For 9 point defects in crystals that contain magnesium, outward shift of the neighbours and maximum shift of a host atom as calculated with PET-OMat-S using UPET.

| crystal | crystal structure | defect | mean outward shift of neighbours (Å) | max. shift of a host atom (Å) |
|---|---|---|---|---|
| MgZnO2 | R-3m | Mg vacancy, cell of 27 atoms | 0.180 | 0.18 |
| Mg3ZnO4 | Cmmm | Mg vacancy (site 1 of 2), cell of 31 atoms | 0.150 | 0.16 |
| Mg4AsBr3Cl2 | P-62m | Br-on-Cl antisite, cell of 30 atoms | 0.105 | 0.11 |
| MgCd2AsP | P3m1 | Mg vacancy, cell of 29 atoms | 0.103 | 0.17 |
| MgZn2O3 | P3m1 | O vacancy (site 2 of 6), cell of 35 atoms | 0.018 | 0.04 |
| Mg7Al | P-6m2 | Al vacancy, cell of 47 atoms | 0.006 | 0.02 |
| MgF2 | rutile | F vacancy, cell of 23 atoms | -0.025 | 0.05 |
| MgZnTe2 | R3m | Zn vacancy (site 1 of 2), cell of 31 atoms | -0.073 | 0.26 |
| MgZn4Te5 | R3m | Zn vacancy (site 1 of 4), cell of 29 atoms | -0.101 | 0.20 |

No clear link between outward shift of the neighbours and maximum shift of a host atom appears here. Mean maximum shift of a host atom: 0.17 Å for the 5 crystals that contain zinc, 0.09 Å for the rest.